# Computed longitudinal speed of sound and band gap of crystals that contain arsenic

All 14 crystals that contain arsenic in the table were run through GPAW with PBE to obtain their longitudinal speed of sound and band gap.

```
crystal        structure  longitudinal speed of sound (km/s)  band gap (eV)
InBAs2             P-4m2                               4.888            0.0
ZnSnAsP             Pmm2                               4.638            0.0
ScAs           rock salt                               5.727            0.0
In4Sb3As           P-43m                               3.474            0.0
NbAs              I4_1md                               5.969            0.0
GaAs         zinc blende                               4.795            0.2
K2Sn2SbAs           P3m1                               3.170            0.3
AlAs                Pa-3                               5.589            0.3
LiZnAs      half-Heusler                               4.864            0.5
Be2SiGeAs4           I-4                               5.774            0.6
AlBAs2             P-4m2                               6.374            0.6
B3SbAs2             Imm2                               6.924            0.9
YAsO4           I4_1/amd                               6.475            3.7
Y2AsPO8            I-4m2                               6.743            4.1
```

Range of longitudinal speed of sound: from 3.170 km/s for K2Sn2SbAs up to 6.924 km/s for B3SbAs2. On the whole, band gap and longitudinal speed of sound rise together. Where the band gap is larger, the longitudinal speed of sound is mostly higher too.

Compared with NbAs, LiZnAs has a larger band gap, 0.5 eV against 0.0 eV, and nevertheless a lower longitudinal speed of sound, 4.864 km/s against 5.969 km/s. One more exception: K2Sn2SbAs has a larger band gap than InBAs2 (0.3 eV against 0.0 eV), and yet its longitudinal speed of sound of 3.170 km/s is lower than InBAs2's 4.888 km/s. Averaged over the 3 crystals that contain antimony, the longitudinal speed of sound is 4.523 km/s. The remaining crystals average 5.621 km/s.

Calculations of this type leave open whether all these crystals can be made, and a number of them exist only on paper.